For each of 11 films that contain oxygen, the table gives electron affinity, mean nearest-neighbour distance and band gap. These are PBE results obtained with VASP.

| crystal | crystal structure | film | electron affinity (eV) | mean nearest-neighbour distance (Å) | band gap (eV) |
|---|---|---|---|---|---|
| Li2ZrO3(010) | C2/c | 4.5 Å | 3.0 | 2.04 | 1.80 |
| ZnSO4(100) | I-4 | 5.0 Å | 4.0 | 1.55 | 4.24 |
| Y2SeO2(11-20) | P-3m1 | 7.7 Å | 2.3 | 2.33 | 2.13 |
| AgBiO2(110) | Pmc2_1 | 3.5 Å | 2.1 | 2.11 | 1.85 |
| Y2O3(0001) | R-3c | 10.1 Å | 1.2 | 2.17 | 2.30 |
| GeSnO4(001) | P2_1/c | 7.5 Å | 6.6 | 1.90 | 0.83 |
| NbGaO4(100) | Cmmm | 13.1 Å | 6.1 | 1.89 | 1.16 |
| TiSiO4(100) | Cmmm | 9.4 Å | 6.8 | 1.79 | 0.66 |
| MgO(001) | rock salt | 12.7 Å | 1.6 | 2.12 | 3.60 |
| MgZn3O4(10-10) | – | 11 Å, Mg at the surface | 3.9 | 1.95 | 1.22 |
| ZrO2(001) | I4_1/amd | 10.8 Å | 2.8 | 2.08 | 3.15 |

Crystals with a larger electron affinity mostly have a smaller band gap. Compare ZnSO4(100) and AgBiO2(110): electron affinity 4.0 eV against 2.1 eV, band gap 4.24 eV against 1.85 eV. Here the larger electron affinity comes with a band gap that is larger. Band gap: maximum 4.24 eV (ZnSO4(100)), minimum 0.66 eV (TiSiO4(100)).